## Calculated minimum direct gap and effective hole mass of crystals of three elements

This table gives the minimum direct gap and effective hole mass of 10 crystals of three elements as calculated with LMBJ in VASP 6.6.1. The structures used here had been relaxed beforehand with a different method, r2SCAN.

```json
[
  {"crystal": "SrCa2O3 (Immm)", "minimum direct gap (eV)": 5.0, "hole mass (mₑ)": 1.6},
  {"crystal": "ZnBeS2 (Pmc2_1)", "minimum direct gap (eV)": 4.7, "hole mass (mₑ)": 0.7},
  {"crystal": "ZnBeTe2 (Pmc2_1)", "minimum direct gap (eV)": 2.7, "hole mass (mₑ)": 0.4},
  {"crystal": "SrCd2O3 (Immm)", "minimum direct gap (eV)": 2.5, "hole mass (mₑ)": 1.3},
  {"crystal": "ZnCd3Te4 (P3m1)", "minimum direct gap (eV)": 1.8, "hole mass (mₑ)": 0.4},
  {"crystal": "B2SeC (I-42d)", "minimum direct gap (eV)": 1.7, "hole mass (mₑ)": 0.4},
  {"crystal": "B2TeC (I-42d)", "minimum direct gap (eV)": 1.0, "hole mass (mₑ)": 0.5},
  {"crystal": "NbRhPb (half-Heusler)", "minimum direct gap (eV)": 1.0, "hole mass (mₑ)": 0.4},
  {"crystal": "NbRhGe (half-Heusler)", "minimum direct gap (eV)": 1.0, "hole mass (mₑ)": 0.4},
  {"crystal": "In3As2P (I-4m2)", "minimum direct gap (eV)": 0.8, "hole mass (mₑ)": 0.2}
]
```

Of all crystals in the table, SrCa2O3 has the largest effective hole mass, at 1.6 mₑ, and In3As2P the smallest, at 0.2 mₑ. As a rule, where the minimum direct gap is larger, the effective hole mass is larger too. The tendency does not hold for ZnBeTe2 compared with B2TeC. With 2.7 eV its minimum direct gap is larger than the 1.0 eV of B2TeC, while its effective hole mass of 0.4 mₑ is smaller than 0.5 mₑ.